### Ionisation energy and mean nearest-neighbour distance in films with (11-20) faces, calculated values

The ionisation energy and mean nearest-neighbour distance of 11 films with (11-20) faces are given below. Each value is a calculated result. The calculations used LDA in VASP 6.6.1.

```
crystal           crystal structure   film  ionisation energy (eV)  mean nearest-neighbour distance (Å)
Sc2InN3(11-20)                 P3m1  3.4 Å                     4.3                                 1.99
LuScO3(11-20)                  P3m1  6.9 Å                     5.0                                 2.03
InBAs2(11-20)                   R3m  7.5 Å                     5.0                                 2.18
Li5Br2Cl3(11-20)               R-3m  3.6 Å                     6.8                                 2.30
GaAlP2(11-20)                  P3m1  7.6 Å                     5.8                                 2.31
AlGa4P5(11-20)                  R3m  5.7 Å                     5.6                                 2.32
ZnTe(11-20)                wurtzite  6.4 Å                     5.6                                 2.55
YAgSe2(11-20)                  P3m1  6.2 Å                     5.2                                 2.58
InAlSb2(11-20)                  R3m  4.4 Å                     5.2                                 2.65
BiSb(11-20)                     R3m  8.8 Å                     4.5                                 2.96
SnPbTe2(11-20)                 R-3m  8.9 Å                     4.7                                 2.96
```

The highest ionisation energy belongs to Li5Br2Cl3(11-20), with 6.8 eV. The lowest belongs to Sc2InN3(11-20), with 4.3 eV. There is no clear trend of the mean nearest-neighbour distance with the ionisation energy in this table.